Each row of the table is one of 7 crystals that contain iridium, and the columns give its density of states near the Fermi level, formation energy and volume per atom. The numbers were calculated in VASP with MS2.

| crystal | DOS within 0.2 eV of the Fermi level (states/eV per atom) | formation energy (eV/atom) | volume per atom (Å³) |
|---|---|---|---|
| PdIrGe (P-62m) | 0.659 | -0.290 | 14.813 |
| Al2Ir (antifluorite) | 0.415 | -0.639 | 16.647 |
| TaCo2Ir (P4/mmm) | 0.491 | -0.415 | 12.668 |
| AlCuIr (half-Heusler) | 0.448 | 0.069 | 14.812 |
| Ta3Ir (Pm-3n) | 0.424 | -0.482 | 16.677 |
| Ir3Ru3W2 (P-6m2) | 0.429 | -0.300 | 13.929 |
| Co2AgIr (P4/mmm) | 0.683 | 0.210 | 13.415 |

The formation energy ranges from -0.639 eV/atom for Al2Ir to 0.210 eV/atom for Co2AgIr. Across the table, a higher formation energy tends to go with a higher density of states near the Fermi level. AlCuIr and PdIrGe go against this tendency. AlCuIr has the higher formation energy of the two (0.069 eV/atom against -0.290 eV/atom), yet its density of states near the Fermi level (0.448 states/eV per atom) is lower than that of PdIrGe (0.659 states/eV per atom).